Sheets that contain oxygen and their ionisation energy and minimum direct gap

We calculated ionisation energy and minimum direct gap for 9 sheets that contain oxygen with HSE06@PBE, using GPAW, and put the results in the table below. The geometries come from an earlier relaxation with r2SCAN+rVV10.

| crystal | form | ionisation energy (eV) | minimum direct gap (eV) |
|---|---|---|---|
| SnPbO2 | 2 layers | 4.72 | 1.998 |
| GeO | 2 layers | 5.47 | 2.328 |
| CdH2O2 | single layer | 5.72 | 3.894 |
| Hg2MoO4 | single layer | 7.66 | 3.910 |
| NbSn2BiO6 | single layer | 6.05 | 4.155 |
| HfSnO3 | single layer | 6.21 | 5.006 |
| MgH2O2 | 2 layers | 5.86 | 5.022 |
| SnPHO3 | single layer | 6.84 | 5.225 |
| B2O3 | 2 layers | 8.70 | 7.471 |

B2O3 has the largest minimum direct gap here, 7.471 eV. At the other end is SnPbO2, with 1.998 eV. In most cases, a crystal with a higher ionisation energy also has a larger minimum direct gap. It doesn't hold for Hg2MoO4 compared with MgH2O2. Its ionisation energy is higher (7.66 eV against 5.86 eV), yet its minimum direct gap, at 3.910 eV, is smaller than that of MgH2O2, at 5.022 eV.